Computed mean nearest-neighbour distance, density and maximum zone-centre phonon frequency without LO shift for crystals that contain nitrogen

For 7 crystals that contain nitrogen, the mean nearest-neighbour distance, density and maximum zone-centre phonon frequency without LO shift given below were calculated at the r2SCAN level using VASP.

```
crystal  structure  mean nearest-neighbour distance (Å)  density (g/cm³)  max. phonon at Γ, no LO shift (cm⁻¹)
LuN      rock salt                               2.3752            11.71                                 252.8
SrHfN2        R-3m                               2.3448             8.59                                 618.7
Hf2N        rutile                               2.2201            13.47                                 565.0
WMoN2         Pmm2                               2.1681            12.60                                 585.0
GaN           R-3m                               1.7551             5.80                                 842.8
Al3BN4        Pmm2                               1.7396             3.32                                 914.3
GaBN2         P3m1                               1.6533             5.22                                1055.5
```

As a rule, though not without exception, the crystals with a higher maximum zone-centre phonon frequency without LO shift show a lower density. The tendency does not hold for Hf2N compared with LuN. Although the maximum zone-centre phonon frequency without LO shift of Hf2N is higher, 565.0 cm⁻¹ as opposed to 252.8 cm⁻¹, its density of 13.47 g/cm³ is higher than the 11.71 g/cm³ of LuN. The highest density in the table belongs to Hf2N (13.47 g/cm³). The lowest belongs to Al3BN4 (3.32 g/cm³).